The maximum atomic spin moment and work function of sheets that contain chromium

Using SIESTA 5.4.2 with LDA, the maximum atomic spin moment and work function were computed for 6 sheets that contain chromium. The table below summarises the results. These calculations were based on structures that had earlier been relaxed with rev-vdW-DF2.

| crystal | form | max. spin moment of an atom (μB) | work function (eV) |
|---|---|---|---|
| CrCoS2Br2 | 2 layers | 2.7 | 5.81 |
| TiCrCl6 | 2 layers | 3.1 | 5.44 |
| CrTe2 | 2 layers | 2.8 | 5.30 |
| CrAsSe4 | single layer | 2.2 | 5.84 |
| TaCrTe4 | 2 layers | 2.9 | 4.99 |
| CrPt3Se8 | single layer | 2.8 | 5.68 |

A smaller work function was usually found in the crystals whose maximum atomic spin moment was larger. Compared with CrTe2, TiCrCl6 had a larger maximum atomic spin moment, 3.1 μB against 2.8 μB, and yet a larger work function, 5.44 eV against 5.30 eV, contrary to the tendency.